Calculated values of surface energy and mean nearest-neighbour distance are reported here for 6 films that contain titanium. All calculations used PET-MAD-S 1.6 as implemented in UPET.

| crystal | crystal structure | film | surface energy (J/m²) | mean nearest-neighbour distance (Å) |
|---|---|---|---|---|
| TiW(001) | P2_1/m | 15.4 Å | 2.706 | 2.65 |
| Ti2Ga(10-10) | P6_3/mmc | 11.6 Å | 2.276 | 2.62 |
| TiMo(100) | Cmmm | 7.9 Å | 2.703 | 2.60 |
| TiTaSi2(100) | Immm | 3.6 Å | 2.027 | 2.57 |
| ZrTiSi2Ge2(110) | F222 | 4.3 Å | 1.134 | 2.54 |
| TiAg4S4(100) | I-42m | 5.9 Å | 0.422 | 2.36 |

The largest mean nearest-neighbour distance in the table belongs to TiW(001) (2.65 Å), the smallest to TiAg4S4(100) (2.36 Å). Mean nearest-neighbour distance and surface energy tend to move together here. Crystals with a larger mean nearest-neighbour distance mostly show a higher surface energy. Ti2Ga(10-10) and TiMo(100) do not follow this tendency. Ti2Ga(10-10) has the larger mean nearest-neighbour distance (2.62 Å against 2.60 Å), but its surface energy is lower (2.276 J/m² against 2.703 J/m²).